For 9 films with (110) faces, the ionisation energy, electron affinity and minimum direct gap given below were obtained from HSE06@PBE calculations performed with GPAW 26.7.0. The structures entering these calculations had been optimized with PBEsol.

```
crystal,crystal structure,film,ionisation energy (eV),electron affinity (eV),minimum direct gap (eV)
SnS2(110),I-42d,10.2 Å,7.24,4.6,2.60
MgSe(110),zinc blende,12.6 Å,6.93,3.3,3.67
ZnSe(110),zinc blende,12.0 Å,6.34,3.6,2.74
ZnSnP2(110),I-42d,8.0 Å,5.60,4.3,1.78
GaSb(110),zinc blende,4.3 Å,5.11,3.6,1.87
GaAlN2(110),P4/mmm,8.3 Å,5.10,3.0,2.83
SnC(110),zinc blende,"8.9 Å, H-capped",4.95,2.4,2.63
SrS(110),–,"8 Å, Sr at the surface",4.89,1.7,3.21
InAlN2(110),P4/mmm,8.8 Å,4.49,3.0,2.65
```

Of all entries, SnS2(110) shows the largest electron affinity, 4.6 eV, and SrS(110) the smallest, 1.7 eV. There is a tendency for the electron affinity to increase along with the ionisation energy: crystals with a higher ionisation energy mostly have a larger electron affinity. One departure from the trend involves MgSe(110) and ZnSnP2(110): MgSe(110) has the higher ionisation energy of the two (6.93 eV versus 5.60 eV) but the smaller electron affinity (3.3 eV versus 4.3 eV).